### Crystals that contain strontium: calculated minimum optical phonon frequency, volume per atom and formation energy

The following table summarizes calculated minimum optical phonon frequency, volume per atom and formation energy for 6 crystals that contain strontium. The calculations employed SevenNet-0 as implemented in SevenNet.

| crystal | structure | min. optical phonon at Γ (cm⁻¹) | volume per atom (Å³) | formation energy (eV/atom) |
|---|---|---|---|---|
| SrZrIn3Sn3 | P4mm | −35.46 | 26.47 | −0.2963 |
| KSrFe4As4 | C2/m | 65.23 | 19.12 | −0.4451 |
| SrCaCdPt2 | Imm2 | 58.64 | 24.27 | −0.7823 |
| KSrLaTeO6 | F-43m | −262.84 | 15.50 | −1.9800 |
| Sr2ZrRuO6 | I4/m | −65.01 | 13.46 | −2.5324 |
| BaSrHfPbO6 | Pmm2 | −101.87 | 15.33 | −2.5466 |

The minimum optical phonon frequency generally follows the formation energy, being higher in crystals whose formation energy is higher. One departure from the trend concerns SrZrIn3Sn3 and KSrFe4As4: the formation energy of SrZrIn3Sn3 is higher (−0.2963 eV/atom versus −0.4451 eV/atom), yet its minimum optical phonon frequency (−35.46 cm⁻¹) is lower than that of KSrFe4As4 (65.23 cm⁻¹). The highest minimum optical phonon frequency in the table, 65.23 cm⁻¹, belongs to KSrFe4As4, and the lowest, −262.84 cm⁻¹, to KSrLaTeO6. Separating the 3 crystals that contain oxygen from the rest gives mean minimum optical phonon frequency values of −143.24 cm⁻¹ and 29.47 cm⁻¹, respectively.

In the phonon table, negative frequencies denote imaginary modes, which indicate that the structure is not dynamically stable in this form.